**Computed work function, mean nearest-neighbour distance and density of states near the Fermi level of films that contain phosphorus**

This log entry collects the work function, mean nearest-neighbour distance and density of states near the Fermi level of 8 films that contain phosphorus, calculated at the PBEsol level in Quantum ESPRESSO 7.5.

| crystal | crystal structure | film | work function (eV) | mean nearest-neighbour distance (Å) | DOS within 0.2 eV of the Fermi level (states/eV per atom) |
|---|---|---|---|---|---|
| InP(110) | – | 8 Å, In at the surface | 4.80 | 2.6128 | 0.3 |
| WP(100) | Pnma | 5.7 Å | 5.09 | 2.4236 | 0.5 |
| NbPS(001) | Immm | 5.9 Å | 5.03 | 2.4203 | 0.5 |
| MoP(11-20) | WC type | 4.8 Å | 4.81 | 2.3932 | 0.4 |
| Ni3P2Te4(10-10) | – | 10 Å, P at the surface | 4.99 | 2.3842 | 0.5 |
| MoP2(100) | Cmc2_1 | 9.4 Å | 4.42 | 2.2611 | 0.6 |
| FeCo2WP2(100) | Pmn2_1 | 7.2 Å | 4.89 | 2.2284 | 1.0 |
| Mo3PC2(10-10) | – | 8 Å, P at the surface | 4.99 | 2.1697 | 0.6 |

Of all entries, FeCo2WP2(100) comes out with the highest density of states near the Fermi level (1.0 states/eV per atom) and InP(110) with the lowest density of states near the Fermi level (0.3 states/eV per atom). Set side by side, mean nearest-neighbour distance and density of states near the Fermi level mostly run against each other, a larger mean nearest-neighbour distance going with a lower density of states near the Fermi level. Not every pair follows the tendency. The mean nearest-neighbour distance of WP(100) is larger than that of MoP(11-20) (2.4236 Å versus 2.3932 Å), while its density of states near the Fermi level of 0.5 states/eV per atom is higher than the 0.4 states/eV per atom of MoP(11-20).